# A comparison of formation energy, mean nearest-neighbour distance, electronic permittivity and density in crystals that contain strontium

The 6 crystals that contain strontium considered here were each calculated with PBE, using VASP, and their formation energy, mean nearest-neighbour distance, electronic permittivity and density are collected in the table.

| crystal | formation energy (eV/atom) | mean nearest-neighbour distance (Å) | electronic relative permittivity | density (g/cm³) |
|---|---|---|---|---|
| SrMgI4 (R-3m) | -1.28 | 3.0281 | 4.49 | 4.28 |
| BaSrHfPbO6 (Pmm2) | -2.52 | 2.2394 | 5.14 | 7.72 |
| SrSnO3 (I4/mcm) | -2.21 | 2.1888 | 4.52 | 6.14 |
| Sr2ZrTiO6 (Fm-3m) | -3.22 | 2.1612 | 5.31 | 5.11 |
| SrTi2PbO6 (Fm-3m) | -2.73 | 2.1416 | 7.45 | 6.53 |
| SrPbS2O6 (Pm) | -1.75 | 1.7685 | 3.70 | 5.01 |

For most pairs of crystals in the table, the one with the higher formation energy has the lower electronic permittivity. An exception is SrMgI4. Its formation energy (-1.28 eV/atom) is higher than that of SrPbS2O6 (-1.75 eV/atom), yet its electronic permittivity, 4.49, is higher than the 3.70 of SrPbS2O6. Of all entries, SrMgI4 has the highest formation energy and Sr2ZrTiO6 the lowest formation energy, at -1.28 eV/atom and -3.22 eV/atom respectively.